The table lists band gaps for 17 crystals of three elements, calculated with HSE06@PBE in GPAW 26.7.0. Atomic positions and cell parameters were taken from a preceding PBEsol relaxation. Mean atomic mass is listed for reference. It is determined by the formula and not by the calculations.

| crystal | mean atomic mass (u) | band gap (eV) |
|---|---|---|
| Ge3SnS4 (Cm) | 58.10 | 0.711 |
| Ga3SbAs2 (C2) | 80.13 | 0.907 |
| Al2B3P5 (Cm) | 24.13 | 1.279 |
| ZnCdO2 (Pmn2_1) | 52.45 | 1.558 |
| B4SbP3 (P-43m) | 32.24 | 1.585 |
| Na5LiS6 (Amm2) | 26.19 | 1.679 |
| AlIn2P3 (Imm2) | 58.26 | 2.121 |
| AlGaS3 (R-3c) | 38.58 | 2.163 |
| Sr2PCl (R-3m) | 60.42 | 2.211 |
| AlGa5P6 (R3) | 46.79 | 2.247 |
| AlGa3P4 (P-4m2) | 45.01 | 2.254 |
| GaInS3 (Cc) | 56.14 | 2.310 |
| Mg5HgS6 (P3m1) | 42.87 | 2.403 |
| YGaN2 (Cm) | 46.66 | 2.470 |
| LuSeF (R-3m) | 90.98 | 2.567 |
| RbNaS (P4/nmm) | 46.84 | 3.455 |
| Hf2In2O7 (C2/m) | 63.51 | 4.248 |

From these data, no systematic connection between mean atomic mass and band gap can be stated. The 3 crystals that contain indium have a mean band gap of 2.893 eV. The others have a mean of 1.964 eV. The largest value of band gap is found for Hf2In2O7, the smallest for Ge3SnS4. The two values are 4.248 eV and 0.711 eV.